Below are 11 crystals that contain indium. For each one, VASP calculations at the r2SCAN level give the mean nearest-neighbour distance, band gap and transverse speed of sound shown.

```
crystal	mean nearest-neighbour distance (Å)	band gap (eV)	transverse speed of sound (km/s)
AlIn3N4 (P3m1)	2.05	0.600	3.233
AlIn2N3 (Immm)	2.17	1.387	4.122
Ba2InOsO6 (Fm-3m)	2.18	1.015	3.276
Sc3InN4 (P4/mmm)	2.24	0.732	5.176
In2PN (Pmc2_1)	2.28	0.000	2.679
Sc3InB (Pm-3m)	2.54	0.000	3.788
In2BiP (P-4m2)	2.69	0.000	1.876
InCu3 (Cu3Au type)	2.70	0.000	2.103
AlIn2Bi3 (P3m1)	2.84	0.000	1.686
AgInTe2 (R-3m)	3.00	0.000	1.662
ScIn3 (Cu3Au type)	3.18	0.000	1.864
```

The transverse speed of sound ranges from 1.662 km/s for AgInTe2 up to 5.176 km/s for Sc3InN4. Sort the table by mean nearest-neighbour distance, and the transverse speed of sound mostly decreases along it. Compare Sc3InN4 and AlIn3N4: the mean nearest-neighbour distance is 2.24 Å for Sc3InN4 and 2.05 Å for AlIn3N4, while the transverse speed of sound is 5.176 km/s and 3.233 km/s. So Sc3InN4 has the larger mean nearest-neighbour distance but a higher transverse speed of sound. Compare Sc3InN4 with In2PN. Their mean nearest-neighbour distances almost match, at 2.24 Å and 2.28 Å, while their transverse speeds of sound differ clearly, at 5.176 km/s and 2.679 km/s.